**Overview of volume per atom and density in crystals of space group Pm-3m**

This table collects 11 crystals of space group Pm-3m. Their volume per atom and density were calculated with the unnamed plane-wave code at the r2SCAN level. Unlike the other columns, the mean atomic mass is worked out from the formula alone.

| crystal | volume per atom (Å³) | mean atomic mass (u) | density (g/cm³) |
|---|---|---|---|
| Cr | 12.5 | 52.00 | 6.9 |
| Co | 12.6 | 58.93 | 7.8 |
| Cu3N | 13.6 | 51.16 | 6.3 |
| Mn3SbN | 14.5 | 60.12 | 6.9 |
| Hf | 24.4 | 178.49 | 12.2 |
| K3OF | 25.9 | 30.46 | 2.0 |
| CaPb3S4 | 26.0 | 98.74 | 6.3 |
| Mg | 26.8 | 24.30 | 1.5 |
| Br | 29.2 | 79.90 | 4.5 |
| Cs4Zn | 91.3 | 119.40 | 2.2 |
| Cs | 126.9 | 132.91 | 1.7 |

At the upper end of the volume per atom range is Cs, with 126.9 Å³. At the lower end is Cr, with 12.5 Å³. The volume per atom mostly runs against the density: when the density is higher, the volume per atom is usually smaller. An example that goes the other way: the density of Hf (12.2 g/cm³) is higher than that of Cr (6.9 g/cm³), and still Hf has a larger volume per atom, 24.4 Å³ compared with 12.5 Å³. Why is Hf denser than Cr despite its larger volume per atom? Its atoms are heavier on average (178.49 u against 52.00 u), and that outweighs the extra volume. Br likewise does not follow the tendency when set against K3OF. With 4.5 g/cm³, its density is higher than the 2.0 g/cm³ of K3OF, while its volume per atom is larger, at 29.2 Å³ compared with 25.9 Å³. Although Br has the larger volume per atom, it is the denser of the two because its atoms are heavier on average, 79.90 u against 30.46 u for K3OF.